### Computed density and mean nearest-neighbour distance of crystals that contain iron

In SIESTA, we ran WC calculations on 13 crystals that contain iron. The table holds the resulting density and mean nearest-neighbour distance. The mean atomic mass in the table is not a result of the calculations. It follows directly from the chemical formula.

```
crystal        structure  density (g/cm³)  mean atomic mass (u)  mean nearest-neighbour distance (Å)
FeHS2               Pnnm            4.323                 30.24                               1.7557
FeS2                Pa-3            5.199                 39.99                               2.2180
AlFe3C             Pm-3m            6.639                 41.31                               2.0164
FeSi               P2_13            6.472                 41.97                               2.2666
ZnAl3FeNi3          P4mm            6.711                 47.28                               2.4650
AlFe2Co3           P-3m1            7.758                 52.58                               2.4321
Fe2Ni        cubic Laves            8.408                 56.79                               2.4142
Fe3Co2Ni          P4/mmm            8.570                 57.35                               2.4295
FeNi3         Cu3Au type            9.055                 57.98                               2.4682
FeGe               P2_13            8.586                 64.24                               2.3546
VFeSb       half-Heusler            7.967                 76.18                               2.4917
FeTe2               Pnnm            8.161                103.68                               2.5437
In8CdFe             C222            7.369                108.68                               2.7219
```

Crystals with a higher density tend to have a higher mean atomic mass as well. Not every pair fits. Take Fe3Co2Ni (density 8.570 g/cm³, mean atomic mass 57.35 u) and In8CdFe (density 7.369 g/cm³, mean atomic mass 108.68 u): Fe3Co2Ni has the higher density, yet its mean atomic mass is lower. Because density equals the mean atomic mass divided by the volume per atom, In8CdFe can be less dense than Fe3Co2Ni despite its heavier atoms. Its volume per atom is 24.49 Å³, against 11.11 Å³ for Fe3Co2Ni. If you split the table into the 4 crystals that contain nickel and the rest, the mean density is 8.186 g/cm³ for the first group and 6.942 g/cm³ for the second. The highest density in the table belongs to FeNi3 and the lowest density to FeHS2.